Worked example: mean nearest-neighbour distance, surface energy and band gap of films that contain indium

We start from 7 films that contain indium. For each of them the table gives the mean nearest-neighbour distance, surface energy and band gap, calculated at the HSE06 level with VASP.

| crystal | crystal structure | film | mean nearest-neighbour distance (Å) | surface energy (J/m²) | band gap (eV) |
|---|---|---|---|---|---|
| LiInSi2O6(001) | C2/c | 10.1 Å | 1.68 | 1.310 | 3.5 |
| InAlN2(010) | Pna2_1 | 16.6 Å | 1.93 | 1.882 | 2.6 |
| In2O3(0001) | R-3c | 7.3 Å | 2.06 | 1.166 | 3.0 |
| AlInP2(110) | I-42d | 4.0 Å | 2.34 | 0.663 | 2.8 |
| Ga2In3P5(100) | I-4m2 | 6.0 Å | 2.45 | 0.774 | 1.1 |
| AlInAs2(11-20) | P3m1 | 4.1 Å | 2.45 | 0.482 | 2.6 |
| ZnInAgTe3(010) | Cm | 4.5 Å | 2.64 | 0.193 | 2.3 |

In most cases, the crystal with the larger mean nearest-neighbour distance has the lower surface energy. The tendency does not hold for InAlN2(010) and LiInSi2O6(001). The mean nearest-neighbour distance of InAlN2(010) is larger, 1.93 Å against 1.68 Å, but its surface energy, 1.882 J/m², is higher than that of LiInSi2O6(001), 1.310 J/m². The surface energy is highest for InAlN2(010), at 1.882 J/m², and lowest for ZnInAgTe3(010), at 0.193 J/m².